For this exercise we computed the density and formation energy of 7 crystals that contain selenium with rev-vdW-DF2, using VASP, and collected the results in the following table. The column with the mean atomic mass is derived from the formula and does not come from the calculations. Keep in mind that these calculations say nothing about whether every crystal here can be made, and some are known only on paper.

| crystal | density (g/cm³) | formation energy (eV/atom) | mean atomic mass (u) |
|---|---|---|---|
| Ge2Sb2Se5 (P3m1) | 5.80 | -0.2191 | 87 |
| Zr2WMoSe8 (Pmm2) | 6.71 | -0.8250 | 91 |
| BiSbSe3 (R3m) | 6.73 | -0.3310 | 114 |
| Sn4Te2Se3S3 (Pm) | 5.57 | -0.3075 | 89 |
| NbInTe2Se2 (P-6m2) | 6.74 | -0.2693 | 103 |
| Ga3AsSeS2 (Cm) | 4.35 | -0.2138 | 61 |
| ZrWTeSe3 (P-3m1) | 7.37 | -0.7121 | 107 |

There is a general tendency in the table for the formation energy to decrease as the mean atomic mass increases. Contrary to this tendency, BiSbSe3 has a higher mean atomic mass than Zr2WMoSe8 (114 u against 91 u), while its formation energy is higher (-0.3310 eV/atom against -0.8250 eV/atom). Of all the crystals here, Ga3AsSeS2 has the highest formation energy (-0.2138 eV/atom), while Zr2WMoSe8 has the lowest (-0.8250 eV/atom).